We calculated the densities of states near the Fermi level of 8 crystals of two elements with WC, using Elk, and list them in the following table. The structures had been relaxed with PBEsol before these calculations. The listed mean atomic mass derives from composition alone, not from the calculations.

```
crystal  structure  mean atomic mass (u)  DOS within 0.2 eV of the Fermi level (states/eV per atom)
WMo           Imma                   140                                                        0.5
CaTl     CsCl type                   122                                                        0.5
TiPt     CsCl type                   121                                                        1.4
AlAg          Pmmn                    67                                                        0.2
CaGa2         R-3m                    60                                                        0.5
RhB      NiAs type                    57                                                        0.1
NbAl3       I4/mmm                    43                                                        0.1
SiC        WC type                    20                                                        0.3
```

Across the table, a higher density of states near the Fermi level and a higher mean atomic mass generally occur together. The trend does not hold for TiPt and WMo, among others: TiPt has the higher density of states near the Fermi level of the two (1.4 states/eV per atom against 0.5 states/eV per atom) but a lower mean atomic mass (121 u against 140 u).